Crystals of space group C2: minimum optical phonon frequency, maximum zone-centre phonon frequency without LO shift and Young's modulus

For 14 crystals of space group C2 we calculated the minimum optical phonon frequency, maximum zone-centre phonon frequency without LO shift and Young's modulus with MACE-MPA-0 in MACE 0.3.16, and the results are gathered in the table below.

| crystal | min. optical phonon at Γ (cm⁻¹) | max. phonon at Γ, no LO shift (cm⁻¹) | Young's modulus (GPa) |
|---|---|---|---|
| NaYC2O6 | 96.8 | 1458 | 54.89 |
| Si3CO8 | 54.1 | 1160 | 97.50 |
| Si2CO6 | 132.6 | 1141 | 163.57 |
| Si2SnCO8 | 103.2 | 1108 | 69.59 |
| LuScSi2O7 | 117.5 | 1064 | 182.06 |
| KInP2O7 | 33.5 | 1046 | 33.49 |
| CdSi2SnO7 | 46.7 | 1027 | 159.12 |
| ZrTiGe4O12 | 63.4 | 855 | 105.57 |
| LaYTa2O8 | 96.6 | 774 | 160.02 |
| Al2Cu2SeS3 | 70.0 | 406 | 78.09 |
| Ta2WSi4Ge2 | 115.7 | 357 | 362.26 |
| CuAuSi4Sn4 | 17.3 | 335 | 35.68 |
| MgZn4CdS6 | 69.0 | 331 | 68.34 |
| K6TaNbSe16 | 14.3 | 263 | 16.26 |

The minimum optical phonon frequency and the Young's modulus broadly move together here, with a higher minimum optical phonon frequency typically paired with a higher Young's modulus. NaYC2O6 and CdSi2SnO7 break the pattern: NaYC2O6 has the higher minimum optical phonon frequency of the two (96.8 cm⁻¹ versus 46.7 cm⁻¹), and still its Young's modulus (54.89 GPa) is lower than that of CdSi2SnO7 (159.12 GPa). Of all the crystals in the table, Ta2WSi4Ge2 has the highest Young's modulus at 362.26 GPa, while K6TaNbSe16 has the lowest at 16.26 GPa.